Elastic constant C44 and transverse speed of sound of crystals that contain oxygen

The table lists the elastic constant C44 and transverse speed of sound of 16 crystals that contain oxygen, calculated with MACE-MPA-0+D3(BJ) in MACE. The mean atomic mass follows directly from the formula and was not calculated.

| crystal | structure | C44 (GPa) | mean atomic mass (u) | transverse speed of sound (km/s) |
|---|---|---|---|---|
| HfTiPb2O6 | Fm-3m | 57.6 | 73.7 | 2.78 |
| TiSnPb2O6 | Fm-3m | 16.1 | 67.7 | 1.98 |
| Ba2YbSbO6 | Fm-3m | 43.8 | 66.5 | 2.75 |
| Ba2GdSbO6 | Fm-3m | 61.4 | 65.0 | 3.26 |
| ZrHf3O8 | R-3m | 181.0 | 62.9 | 3.34 |
| LuYO3 | R32 | 72.9 | 62.4 | 3.06 |
| TaNbAg2O6 | R-3 | 63.6 | 58.6 | 2.95 |
| Sr2HfSnO6 | P4/m | 90.0 | 56.8 | 3.65 |
| LaScAlBiO6 | R3 | 79.7 | 51.6 | 3.35 |
| AlInO3 | R-3 | 84.9 | 38.0 | 3.92 |
| YAlCO | P6_3mc | 98.1 | 36.0 | 4.57 |
| GeO2 | P3_121 | 32.9 | 34.9 | 2.58 |
| Ca2TiSnO6 | Fm-3m | 37.0 | 34.3 | 3.61 |
| ScGaO3 | R-3 | 78.4 | 32.5 | 3.91 |
| MgTiO3 | cubic perovskite | 53.0 | 24.0 | 4.54 |
| Na2ScH4ClO4 | P4/nmm | 17.8 | 16.2 | 2.02 |

In most cases, the crystal with the higher elastic constant C44 also has the higher transverse speed of sound. This does not hold for ZrHf3O8 and MgTiO3. The elastic constant C44 of ZrHf3O8, 181.0 GPa, exceeds the 53.0 GPa of MgTiO3, but the transverse speed of sound of ZrHf3O8 is lower: 3.34 km/s against 4.54 km/s. YAlCO has the highest transverse speed of sound in the table, 4.57 km/s, and TiSnPb2O6 the lowest, 1.98 km/s. Mean transverse speed of sound: 3.95 km/s for the 3 crystals that contain aluminium, 3.11 km/s for the rest.